# Calculated volume per atom and band gap of crystals that contain antimony

The table below lists the calculated volume per atom and band gap of 11 crystals that contain antimony, obtained with r2SCAN+rVV10 in the unnamed plane-wave code. The mean atomic mass in the table requires no calculation, since it follows from the formula.

```
crystal               volume per atom (Å³)  mean atomic mass (u)  band gap (eV)
SrSb2O6 (P-31m)                      14.35                 47.46          3.727
ScAlSb2O6 (R3m)                      12.84                 41.15          3.638
SrBiSbO6 (P312)                      15.06                 57.15          2.291
TaSbC2 (R3m)                         18.75                 81.68          0.968
YPtSb (half-Heusler)                 23.52                135.25          0.549
GeSb2Te4 (R3m)                       31.17                118.08          0.263
CdAuSb (P4/nmm)                      24.78                143.71          0.000
PrNi2Sb2 (I4/mmm)                    20.15                100.36          0.000
In2B4Sb3N3 (P3m1)                    15.75                 56.68          0.000
BaMnSb2 (I4/mmm)                     30.45                108.95          0.000
Y2Bi2SbCl (P3m1)                     31.92                125.50          0.000
```

Looking down the table, the crystals with a higher mean atomic mass mostly show a larger volume per atom as well. Still, there are departures from the trend, such as YPtSb and GeSb2Te4. Here YPtSb has the higher mean atomic mass, at 135.25 u against 118.08 u, while its volume per atom is smaller, at 23.52 Å³ against 31.17 Å³.

The mean volume per atom is 14.08 Å³ among the 3 crystals that contain oxygen and 24.56 Å³ among the rest. Of all entries, Y2Bi2SbCl shows the largest volume per atom, 31.92 Å³, and ScAlSb2O6 the smallest, 12.84 Å³.